Using VASP 6.6.1, we computed the minimum direct gap, mean nearest-neighbour distance, ionisation energy and surface energy of 8 films with (110) faces that contain nitrogen at the r2SCAN level. The results are listed in the table.

```
crystal,crystal structure,film,minimum direct gap (eV),mean nearest-neighbour distance (Å),ionisation energy (eV),surface energy (J/m²)
NaNO2(110),Imm2,12.1 Å,2.9,1.548,6.013,0.2
SiN2(110),Pa-3,7.9 Å,1.0,1.597,5.696,4.7
CuPN2(110),I-42d,6.2 Å,1.9,1.696,5.667,1.6
CuSi2N3(110),Cmc2_1,9.5 Å,2.4,1.731,4.591,1.7
ScAlN2(110),P4/mmm,15.0 Å,1.5,2.099,3.739,1.1
InN(110),zinc blende,8.8 Å,0.6,2.121,5.315,1.5
NbN(110),I4_1md,6.1 Å,0.4,2.129,2.932,3.0
Ca2AuN(110),Cmcm,6.8 Å,0.5,2.412,2.534,1.1
```

In general, the minimum direct gap decreases as the mean nearest-neighbour distance increases, so that a larger mean nearest-neighbour distance mostly goes with a smaller minimum direct gap. This trend is not without exceptions. CuSi2N3(110) has a larger mean nearest-neighbour distance than SiN2(110) (1.731 Å against 1.597 Å), yet its minimum direct gap is larger (2.4 eV against 1.0 eV). The largest minimum direct gap in the table belongs to NaNO2(110) (2.9 eV) and the smallest minimum direct gap to NbN(110) (0.4 eV).